Crystals that contain aluminium, calculated effective hole mass and band gap

Calculations with AM05 in VASP 6.6.1 were performed for 16 crystals that contain aluminium, and the resulting effective hole mass and band gap are collected in the table below. Relaxation of the crystal structures had been carried out with PBE in advance.

```
crystal        structure  hole mass (mₑ)  band gap (eV)
AlGa2As3              Cm           0.086           0.48
Al2Ga2InAs5           Cm           0.096           0.53
AlIn5P6               Cm           0.157           0.82
AlIn4P5             Imm2           0.171           0.86
Al4GaAs5            Imm2           0.192           1.35
Al2GaAs2P             Cm           0.216           1.43
AlGa2B2P5            R3m           0.304           0.67
Sc5AlN6             P31m           0.373           0.67
YAl4N5              Immm           0.443           1.49
La2YAl3O9           Cmmm           0.856           3.17
LuYAl2O6            Imm2           0.989           4.45
ScAlO3               R3c           1.095           4.67
YScAl2O6            Imm2           1.157           3.79
LuYAl2O6           P-3m1           1.229           3.45
Y3ScAl6In2N12       P31m           1.243           1.83
Li4AlGa2InO8          C2           1.800           2.84
```

A larger band gap tends to go with a larger effective hole mass in this table. This does not hold for LuYAl2O6 (Imm2) and Y3ScAl6In2N12. The band gap of LuYAl2O6 (Imm2) is larger (4.45 eV against 1.83 eV), but its effective hole mass is smaller (0.989 mₑ against 1.243 mₑ). Another deviation is observed for ScAlO3 relative to Li4AlGa2InO8. The band gap of ScAlO3 is larger (4.67 eV versus 2.84 eV), whereas the effective hole mass of ScAlO3, at 1.095 mₑ, is smaller than that of Li4AlGa2InO8, at 1.800 mₑ. Taken together, the 6 crystals that contain oxygen give a mean band gap of 3.73 eV, the remaining ones a mean of 1.01 eV. The largest band gap in the table is found for ScAlO3 (4.67 eV), the smallest for AlGa2As3 (0.48 eV).